None of the numbers in this table were measured. They are the density and mean nearest-neighbour distance of 6 crystals of the CsCl type that contain bromine, computed with MACE-MPA-0 in MACE 0.3.16. The mean atomic mass was not computed in the calculations but derived from the formula.

<table>
<tr><th>crystal</th><th>mean atomic mass (u)</th><th>density (g/cm³)</th><th>mean nearest-neighbour distance (Å)</th></tr>
<tr><td>KBr</td><td>59.5</td><td>2.97</td><td>3.508</td></tr>
<tr><td>InBr</td><td>97.4</td><td>4.81</td><td>3.522</td></tr>
<tr><td>RbBr</td><td>82.7</td><td>3.74</td><td>3.627</td></tr>
<tr><td>TlBr</td><td>142.1</td><td>6.93</td><td>3.538</td></tr>
<tr><td>CsBr</td><td>106.4</td><td>4.19</td><td>3.799</td></tr>
<tr><td>NaBr</td><td>51.4</td><td>3.31</td><td>3.224</td></tr>
</table>

Of all the crystals in the table, CsBr has the largest mean nearest-neighbour distance, at 3.799 Å, and NaBr has the smallest, at 3.224 Å. The mean nearest-neighbour distance and the mean atomic mass are broadly linked, in that crystals with a larger mean nearest-neighbour distance mostly show a higher mean atomic mass. One exception is RbBr. Its mean nearest-neighbour distance of 3.627 Å is larger than the 3.522 Å of InBr, but its mean atomic mass, at 82.7 u, is lower than that of InBr, at 97.4 u. In the series NaBr 3.224 Å, KBr 3.508 Å, RbBr 3.627 Å, CsBr 3.799 Å, only one element changes, moving down a group of the periodic table, and the mean nearest-neighbour distance rises at every step. Although KBr and InBr share almost the same mean nearest-neighbour distance, 3.508 Å and 3.522 Å, the mean atomic mass of KBr is 59.5 u and that of InBr is 97.4 u.